## Point defects in crystals that contain oxygen: change in volume per atom and maximum gap near the Fermi level

The table lists change in volume per atom and maximum gap near the Fermi level for 17 point defects in crystals that contain oxygen. All values were calculated with LDA in GPAW.

| crystal | crystal structure | defect | change in volume (%) | max. gap near the Fermi level (eV) |
|---|---|---|---|---|
| HfTi3O8 | C222 | V-doped, cell of 36 atoms | -0.514 | 2.082 |
| TiSnO4 | I-4m2 | Sb-doped, cell of 30 atoms | -0.188 | 2.826 |
| CaZrO3 | P3m1 | Hf-doped, +2% biaxial strain in the (0001) plane, cell of 30 atoms | -0.006 | 3.587 |
| KNbO3 | Pm | W-doped, +2.25% biaxial strain in the (001) plane, cell of 30 atoms | 0.011 | 1.517 |
| In2O3 | R-3c | Sn-doped, cell of 40 atoms | 0.578 | 1.143 |
| GeO2 | P3_221 | 16.7% Al | 0.683 | 3.198 |
| KLaTi2O6 | P4/mmm | 16.7% N | 2.003 | 1.129 |
| TaNbO5 | P2/m | 5% N | 3.222 | 1.563 |
| Ta2O5 | Cmmm | 25% Bi | 3.687 | 1.220 |
| MgZn2O3 | Cmc2_1 | La-doped, cell of 36 atoms | 4.272 | 1.705 |
| CsAlO2 | Fd-3m | Cl-doped, cell of 32 atoms | 4.698 | 4.164 |
| SiO2 | P4_12_12 | 12.5% F | 4.718 | 2.906 |
| AlInCu2O4 | P2/m | 12.5% As | 5.390 | 0.273 |
| BaSrS2O6 | Pm | 25% Bi | 6.006 | 3.660 |
| TiO2 | Pnma | 25% Sb | 6.443 | 2.449 |
| AlBO3 | R-3c | 16.7% P | 17.970 | 1.163 |
| Sr2TiO4 | I4/mmm | 12.5% Se | 23.428 | 1.727 |

Compare the two ends. Sr2TiO4 with 12.5% Se shows the largest change in volume per atom, 23.428 %. V-doped HfTi3O8 shows the smallest change in volume per atom, -0.514 %. Maximum gap near the Fermi level and change in volume per atom do not follow each other in any clear way in this set. By maximum gap near the Fermi level, La-doped MgZn2O3 and Sr2TiO4 with 12.5% Se are almost equal (1.705 eV and 1.727 eV). By change in volume per atom, they are not: 4.272 % against 23.428 %.